## Computed band gaps for crystals with the wurtzite structure

For 17 crystals with the wurtzite structure, we calculate the band gaps with PBEsol, running the calculations in FLEUR, and collect the results in the table below. The mean atomic mass does not come from the calculations. It follows directly from the chemical formula.

```
crystal,band gap (eV),mean atomic mass (u)
MgO,3.365,20
LiCl,5.848,21
MgS,3.315,28
BeSe,3.098,44
ZrC,0.000,52
MgSe,2.522,52
NbN,0.000,53
BeTe,2.115,68
MgTe,2.384,76
ScTe,0.000,86
AgBr,0.906,94
CuI,1.210,95
GeSn,0.000,96
CdSe,0.547,96
AgI,1.226,117
InSb,0.000,118
HgSe,0.000,140
```

Sort the crystals by band gap, and their mean atomic masses mostly run the other way. With a band gap of 1.226 eV, AgI outranks ZrC at 0.000 eV. Its mean atomic mass, however, comes out higher: 117 u for AgI against 52 u for ZrC. Among the crystals, 4 contain magnesium. Their mean band gap is 2.897 eV, against 1.150 eV for all the others. Each step down the group brings a smaller value of the band gap: MgO 3.365 eV, MgS 3.315 eV, MgSe 2.522 eV, MgTe 2.384 eV.